The distance to the site's neighbours and change in volume per atom of 18 palladium-doped crystals were calculated with PET-OMat-S in UPET, and the results are collected in the following table.

| crystal | crystal structure | defect | mean distance to neighbours (Å) | change in volume (%) |
|---|---|---|---|---|
| Cu2ZnSnSe4 | I-4 | Pd-doped, cell of 32 atoms | 2.49 | −1.90 |
| Au2P3 | C2/m | Pd-doped, cell of 30 atoms | 2.35 | −1.62 |
| CdSiP2 | I-42d | Pd-doped, cell of 40 atoms | 2.39 | −1.30 |
| MgAu | CsCl type | Pd-doped, cell of 32 atoms | 2.83 | −0.74 |
| Au | fcc | Pd-doped, cell of 27 atoms | 2.92 | −0.62 |
| Ta2O5 | Cmmm | Pd-doped, cell of 28 atoms | 2.00 | −0.50 |
| AgPt3 | Cu3Au type | Pd-doped, cell of 32 atoms | 2.83 | −0.05 |
| GaInPt | half-Heusler | Pd-doped, cell of 24 atoms | 2.72 | 0.00 |
| SrPt2 | cubic Laves | Pd-doped, cell of 24 atoms | 2.80 | 0.10 |
| SrTiO3 | cubic perovskite | Pd-doped, cell of 40 atoms | 2.00 | 0.23 |
| BiFeO3 | R3c | Pd-doped, cell of 30 atoms | 2.07 | 0.26 |
| NbN | NiAs type | Pd-doped, cell of 36 atoms | 2.39 | 0.36 |
| TiO2 | Pbcn | Pd-doped, cell of 24 atoms | 2.02 | 0.50 |
| RuSi | P4/mmm | Pd-doped, −0.8% biaxial strain in the (001) plane, cell of 32 atoms | 2.57 | 0.95 |
| Cu2O | Pn-3m | Pd-doped, cell of 24 atoms | 2.04 | 1.13 |
| LiAgO | P-42m | Pd-doped, cell of 24 atoms | 2.02 | 1.40 |
| Co | fcc | Pd-doped, cell of 27 atoms | 2.55 | 1.73 |
| FeNiB | Amm2 | Pd-doped, cell of 24 atoms | 2.54 | 2.65 |

Pd-doped FeNiB and Pd-doped Cu2ZnSnSe4 mark the two ends of the change in volume per atom range, at 2.65 % and −1.90 % respectively. Within this set, the change in volume per atom gives no useful indication of the distance to the site's neighbours. Separating the 3 crystals that contain gold from the others gives mean changes in volume per atom of −0.99 % and 0.37 %, respectively.